### Single layers: minimum direct gap and electron affinity

The table lists the minimum direct gap and electron affinity of 8 single layers. All values were calculated with optB88-vdW in SIESTA.

| crystal | minimum direct gap (eV) | electron affinity (eV) |
|---|---|---|
| ZrSnN2Cl2 | 1.387 | 6.169 |
| ZrHfSe2S2 | 0.823 | 5.296 |
| ZrHfP2ICl | 1.232 | 4.647 |
| CaCl2 | 6.037 | 2.606 |
| CaHgH4O4 | 2.200 | 2.537 |
| CaCdH4O4 | 3.147 | 1.810 |
| CaZnH4O4 | 3.396 | 1.382 |
| CaMgH4O4 | 3.958 | 1.022 |

The electron affinity tends to fall as the minimum direct gap rises. The tendency does not hold for CaCl2 and CaCdH4O4. Although the minimum direct gap of CaCl2 is larger (6.037 eV against 3.147 eV), its electron affinity is larger (2.606 eV against 1.810 eV). Of all entries, CaCl2 has the largest minimum direct gap (6.037 eV). ZrHfSe2S2 has the smallest (0.823 eV).